Computed shear modulus, elastic constant C33 and volume per atom for a set of crystals of three elements

Calculated values of shear modulus, elastic constant C33 and volume per atom are reported here for 15 crystals of three elements. They were obtained with SevenNet 0.13.0 at the SevenNet-0 level.

| crystal | structure | shear modulus (GPa) | C33 (GPa) | volume per atom (Å³) |
|---|---|---|---|---|
| NaAgSn | P6_3/mmc | 15.9 | 71.8 | 22.4 |
| MgCdO2 | P-4m2 | 30.0 | 125.5 | 14.5 |
| La2CuS4 | I4/mmm | 26.3 | 142.6 | 21.9 |
| Al6CoNi2 | P-3m1 | 42.9 | 182.8 | 14.9 |
| Al2NiRh | P4/mmm | 34.5 | 219.4 | 13.0 |
| Fe2Co5Cu3 | P3m1 | 40.6 | 225.2 | 11.3 |
| Mn3Al3Ir2 | P-6m2 | 42.0 | 228.6 | 15.5 |
| Mn3Al3Rh2 | P-6m2 | 41.9 | 240.1 | 15.4 |
| AlIn2N3 | P6_3mc | 60.4 | 268.2 | 14.2 |
| TiAlO3 | R32 | 96.1 | 326.3 | 9.7 |
| AlGa2N3 | P6_3mc | 95.2 | 331.7 | 11.3 |
| Hf5CN4 | R-3m | 103.9 | 373.1 | 11.9 |
| AlCo4Si | P-6m2 | 61.2 | 410.6 | 11.0 |
| Ti2CN | P4/mmm | 159.2 | 539.0 | 9.9 |
| Ta3V2N5 | P-6m2 | 74.9 | 663.1 | 10.2 |

Across the table, the shear modulus is highest for Ti2CN (159.2 GPa) and lowest for NaAgSn (15.9 GPa). In most cases, a crystal whose elastic constant C33 is higher also has a shear modulus that is higher.

The trend does not hold for AlCo4Si and TiAlO3. The elastic constant C33 is higher for AlCo4Si (410.6 GPa) than for TiAlO3 (326.3 GPa), but the shear modulus of AlCo4Si, 61.2 GPa, is lower than the 96.1 GPa of TiAlO3. Of the crystals listed, 5 contain nitrogen. Their shear modulus averages 98.7 GPa, whereas the remaining crystals average 43.1 GPa.